The following 8 films with (11-20) faces that contain carbon were calculated with PBEsol. The program was GPAW. The table shows their electron affinity, mean nearest-neighbour distance and minimum direct gap.

| crystal | crystal structure | film | electron affinity (eV) | mean nearest-neighbour distance (Å) | minimum direct gap (eV) |
|---|---|---|---|---|---|
| BaMgC2O6(11-20) | R-3m | 10.1 Å | 2.7 | 1.4984 | 3.892 |
| Si2GeC(11-20) | P6_3mc | 6.9 Å | 4.2 | 1.9969 | 0.524 |
| K2PtC2(11-20) | P-3m1 | 5.1 Å | 0.6 | 1.9959 | 1.043 |
| VAlC2(11-20) | R3m | 6.5 Å | 3.9 | 1.8616 | 0.750 |
| Si3C(11-20) | P3m1 | 6.7 Å | 4.6 | 1.9769 | 0.479 |
| Si7C(11-20) | P3m1 | 7.3 Å | 4.5 | 2.1476 | 0.518 |
| SiC2(11-20) | P-3m1 | 4.4 Å | 4.6 | 1.5702 | 0.175 |
| SiGe2C(11-20) | P3m1 | 3.5 Å | 4.4 | 1.9497 | 0.471 |

The minimum direct gap spans a range from 0.175 eV for SiC2(11-20) to 3.892 eV for BaMgC2O6(11-20). The minimum direct gap and the electron affinity tend to move in opposite directions. Where the minimum direct gap is larger, the electron affinity is mostly smaller. BaMgC2O6(11-20) is an exception. Its minimum direct gap is larger than that of K2PtC2(11-20) (3.892 eV against 1.043 eV). Yet its electron affinity, 2.7 eV, is larger than that of K2PtC2(11-20), 0.6 eV. On average, the minimum direct gap is 0.433 eV for the 5 crystals that contain silicon, and 1.895 eV for the rest.